## Crystals of space group P2/m that contain bromine: lattice parameter a and lattice parameter b

Calculated with PBE+D3(BJ) in GPAW 26.7.0, the lattice parameter a and lattice parameter b of 10 crystals of space group P2/m that contain bromine are collected in the table below.

```
crystal,a (Å),b (Å)
GaCuBr4,6.1013,3.7523
CuBiI2Br2,6.4849,4.0679
MgZnBr4,6.2433,3.7764
NbInP2Br2,6.0660,3.5164
LiInI2Br2,6.6397,4.0864
InCuI2Br2,6.4288,4.1087
ZrHfAs2Br2,6.2331,3.5357
ScAgBr4,6.1983,3.8909
InAgI2Br2,6.5526,4.1941
ZrTiAs2Br2,6.1184,3.5218
```

The lattice parameter b ranges from 3.5164 Å for NbInP2Br2 to 4.1941 Å for InAgI2Br2. In general, a larger lattice parameter a goes with a larger lattice parameter b in this table.

An exception is CuBiI2Br2 against InCuI2Br2: CuBiI2Br2 has the larger lattice parameter a of the two (6.4849 Å against 6.4288 Å), yet its lattice parameter b of 4.0679 Å is smaller than that of InCuI2Br2 (4.1087 Å). On average, the lattice parameter b is 4.1143 Å for the 4 crystals that contain iodine and 3.6656 Å for the rest.